In the table that follows, 10 crystals that contain indium are listed together with their volume per atom and formation energy. These values were not measured but calculated, with PBE+D3(BJ) in GPAW. No calculation was needed for the mean atomic mass, which was obtained from the formula of each crystal.

```
crystal       structure  volume per atom (Å³)  formation energy (eV/atom)  mean atomic mass (u)
GaInTe2            P3m1                  32.4                      -0.279                 109.9
GaInTe2             R3m                  32.2                      -0.279                 109.9
GaInBiCl         P6_3mc                  31.6                      -0.306                 107.2
In4Te2SeS          P3m1                  31.0                      -0.382                 103.2
Ga5In3Te3Se5       P3m1                  28.2                      -0.403                  91.9
In4Se3S           P-3m1                  28.4                      -0.511                  91.0
VInP2I2           P-6m2                  25.2                      -0.287                  80.3
GaIn2As2N          P3m1                  22.5                       0.160                  77.2
GaInSeS            P3m1                  25.3                      -0.575                  73.9
In2NCl           Pmn2_1                  24.0                      -0.169                  69.8
```

The mean atomic mass and the volume per atom went largely together: a higher mean atomic mass usually came with a larger volume per atom. This did not hold for Ga5In3Te3Se5 and In4Se3S. The mean atomic mass of Ga5In3Te3Se5 was higher (91.9 u against 91.0 u), while its volume per atom was smaller (28.2 Å³ against 28.4 Å³). The values of the volume per atom spanned the range between GaIn2As2N, with 22.5 Å³, and GaInTe2 (P3m1), with 32.4 Å³.